We calculate the volume per atom, net spin moment per atom and density of 13 crystals that contain oxygen. We use PBEsol and run the calculations in VASP. The table below shows the results. The mean atomic mass is not a calculated result. It follows from the formula alone.

\begin{tabular}{lrrrrr}
\hline
crystal & structure & mean atomic mass (u) & volume per atom (Å³) & net moment per atom (μB) & density (g/cm³) \\
\hline
LiFePO4 & I-4 & 22.5 & 11.9 & 0.6 & 3.14 \\
TiVO4 & P2\_1 & 27.1 & 11.0 & 0.2 & 4.11 \\
Ca3Mn2O7 & Cmc2\_1 & 28.5 & 11.0 & 0.5 & 4.32 \\
V2AlO4 & Imma & 27.6 & 10.1 & 0.7 & 4.52 \\
AlFeO3 & R3c & 26.2 & 9.3 & 1.0 & 4.68 \\
Na2Ni3SbO8 & R-3m & 33.7 & 11.2 & 0.2 & 5.00 \\
Nb3VO8 & C222 & 38.1 & 11.3 & 0.0 & 5.61 \\
MnCdO2 & P3m1 & 49.8 & 14.6 & 1.2 & 5.68 \\
Ga2FeO4 & spinel & 37.0 & 10.5 & 0.6 & 5.84 \\
PrBrO & P4/nmm & 78.9 & 20.6 & 0.7 & 6.36 \\
NiSbO3 & R3c & 45.7 & 11.5 & 0.3 & 6.62 \\
CrAgO2 & C2/m & 48.0 & 11.5 & 0.0 & 6.91 \\
MnCoO2 & P-3m1 & 36.5 & 8.7 & 1.1 & 6.96 \\
\hline
\end{tabular}

Group the crystals. Those that contain manganese (3 of them) average 0.9 μB in net spin moment per atom. The remaining ones average 0.4 μB. We find no clear link between the net spin moment per atom and the volume per atom in these crystals.